SIESTA calculations at the optB88-vdW level provide the electron affinity, minimum direct gap and ionisation energy listed here for 10 films with (11-20) faces. Structures used here come from an earlier relaxation with PBEsol.

```
crystal             crystal structure   film  electron affinity (eV)  minimum direct gap (eV)  ionisation energy (eV)
SrCa4S5(11-20)                   R-3m  6.1 Å                    2.41                      1.4                     3.8
AlBiO3(11-20)                     R3c  5.4 Å                    2.17                      2.4                     4.4
TlBiTeSe(11-20)                   R3m  8.7 Å                    3.81                      1.1                     4.7
GaIn2As3(11-20)                  P3m1  6.3 Å                    4.61                      0.8                     5.1
MgZnPI(11-20)                    P3m1  6.4 Å                    3.50                      1.8                     5.2
GaBP2(11-20)                     P3m1  3.5 Å                    4.28                      1.3                     5.5
GaP(11-20)                   wurtzite  7.7 Å                    3.89                      1.9                     5.6
Zn4CdTe2Se3(11-20)                R3m  4.2 Å                    3.05                      2.7                     5.7
YAlO3(11-20)                     R-3c  5.3 Å                    2.36                      4.1                     6.5
MgSe(11-20)                  wurtzite  8.4 Å                    3.47                      3.1                     6.6
```

Where the electron affinity is larger, the minimum direct gap tends to be smaller. GaP(11-20) and SrCa4S5(11-20) go against this tendency. The electron affinity of GaP(11-20) is larger (3.89 eV against 2.41 eV), but its minimum direct gap is larger (1.9 eV against 1.4 eV). Another such case involves MgSe(11-20) and AlBiO3(11-20). Although the electron affinity of MgSe(11-20) (3.47 eV) is larger than that of AlBiO3(11-20) (2.17 eV), the minimum direct gap of MgSe(11-20) is larger, at 3.1 eV compared with 2.4 eV. The largest electron affinity in the table belongs to GaIn2As3(11-20) (4.61 eV), the smallest to AlBiO3(11-20) (2.17 eV). Electron affinity averages 4.26 eV among the 3 crystals that contain gallium and 2.97 eV among the others.